Calculated gap between filled and empty levels and maximum atomic spin moment for point defects in crystals that contain tin

The table below lists the gap between filled and empty levels and maximum atomic spin moment of 7 point defects in crystals that contain tin, all calculated with HSEsol in VASP. The calculations started from crystal structures that had been relaxed with PBE+D3(BJ).

| crystal | crystal structure | defect | gap between filled and empty levels (eV) | max. spin moment of an atom (μB) |
|---|---|---|---|---|
| SnPb2I4Br2 | P3m1 | I vacancy (site 2 of 4), cell of 35 atoms | 0.637 | 0.151 |
| Sn2SeS3 | P3m1 | As-doped, +1% biaxial strain in the (0001) plane, cell of 24 atoms | 0.204 | 0.236 |
| ZrSn3S8 | C2/m | S vacancy (site 1 of 4), cell of 23 atoms | 0.084 | 0.000 |
| SnSbPS6 | R3 | Ga-doped, cell of 36 atoms | 0.058 | 0.058 |
| SnS2 | P6_3mc | As-doped, cell of 24 atoms | 0.000 | 0.273 |
| PtSn3S8 | C2/m | Sb-doped, cell of 24 atoms | 0.000 | 0.250 |
| ZrSnO4 | P-3m1 | P-doped, cell of 24 atoms | 0.000 | 0.305 |

Crystals with a larger maximum atomic spin moment mostly had a smaller gap between filled and empty levels. Against this tendency, the I vacancy in SnPb2I4Br2 had a larger maximum atomic spin moment than the S vacancy in ZrSn3S8 (0.151 μB against 0.000 μB) but a gap between filled and empty levels that was larger (0.637 eV against 0.084 eV).